The table lists the surface energy, band gap and density of states near the Fermi level of 8 films that contain selenium, calculated with PBEsol in CP2K.

```
crystal             crystal structure   film  surface energy (J/m²)  band gap (eV)  DOS within 0.2 eV of the Fermi level (states/eV per atom)
TlNi2Se2(101)                  I4/mmm  7.3 Å                  0.472          0.000                                                        1.0
PdTeSe(11-20)                    P3m1  5.9 Å                  0.752          0.000                                                        0.3
PdSeS(001)                     P2_1/c  8.7 Å                  0.617          0.000                                                        0.3
TaSeN(001)                     P2_1/c  8.4 Å                  1.358          0.000                                                        0.1
GeSb2Te2Se2(10-11)               R-3m  7.1 Å                  0.366          0.000                                                        0.4
PdSe2(100)                       Pa-3  6.3 Å                  0.345          0.000                                                        0.3
LaSe(110)                   rock salt  6.4 Å                  0.945          0.000                                                        0.5
Pd4Se(001)                    P-42_1c  8.5 Å                  1.367          0.000                                                        0.7
```

Ordering the crystals by density of states near the Fermi level does not produce a recognizable trend in the surface energy.